Effective electron mass and minimum direct gap of crystals with the rock-salt structure

Using PBEsol in FLEUR MaX-R8.1, we calculated the effective electron mass and minimum direct gap of 7 crystals with the rock-salt structure, and the results are listed below. The geometries come from an earlier relaxation with PBE. Unlike the other columns, the mean atomic mass comes straight from the formula rather than from the calculations.

| crystal | electron mass (mₑ) | minimum direct gap (eV) | mean atomic mass (u) |
|---|---|---|---|
| PbSe | 0.1 | 0.4 | 143.1 |
| LiBr | 0.3 | 4.7 | 43.4 |
| RbBr | 0.4 | 4.1 | 82.7 |
| LiCl | 0.5 | 6.1 | 21.2 |
| RbF | 0.5 | 5.4 | 52.2 |
| PbS | 0.1 | 0.4 | 119.6 |
| PbTe | 0.1 | 0.8 | 167.4 |

On the whole, effective electron mass and minimum direct gap go together here: where the effective electron mass is larger, the minimum direct gap is usually larger too. Exceptions exist. For RbBr, the effective electron mass is 0.4 mₑ and the minimum direct gap 4.1 eV, for LiBr they are 0.3 mₑ and 4.7 eV, so the effective electron mass of RbBr is larger while its minimum direct gap is smaller. The 3 crystals that contain lead have a mean minimum direct gap of 0.5 eV. The rest average 5.1 eV.